Computed volume per atom and density for a set of crystals that contain nitrogen

The table below lists the volume per atom and density of 9 crystals that contain nitrogen, calculated with PBEsol in Quantum ESPRESSO. The calculations do not produce the mean atomic mass, which is determined by the formula of each crystal.

```
crystal           volume per atom (Å³)  density (g/cm³)  mean atomic mass (u)
TaNb2N3 (C2/m)                  10.509            10.77                    68
ZrTiTaN3 (P-3m1)                10.501             9.54                    60
Cr3CuN (Pm-3m)                  10.464             7.41                    47
Ti4Nb2C3N3 (Pm)                 10.007             6.30                    38
YNbSN2 (P-6m2)                  14.526             5.53                    48
Sr4CoCuN4 (C2/m)                17.643             4.98                    53
Sc6AsN5 (P31m)                  15.438             3.72                    35
AlB3N4 (P6_3mc)                  6.970             3.44                    14
Sc3B5N8 (Cm)                     9.325             3.35                    19
```

Crystals with a higher density generally have a higher mean atomic mass as well, although the trend is not without exceptions. Cr3CuN and Sr4CoCuN4 go against this tendency. Cr3CuN has the higher density (7.41 g/cm³ against 4.98 g/cm³), yet its mean atomic mass is lower (47 u against 53 u). Sr4CoCuN4 has the heavier atoms, yet Cr3CuN is the denser crystal. This comes from the larger volume per atom of Sr4CoCuN4, 17.643 Å³ against 10.464 Å³. In terms of density, the extremes are TaNb2N3 (10.77 g/cm³) and Sc3B5N8 (3.35 g/cm³).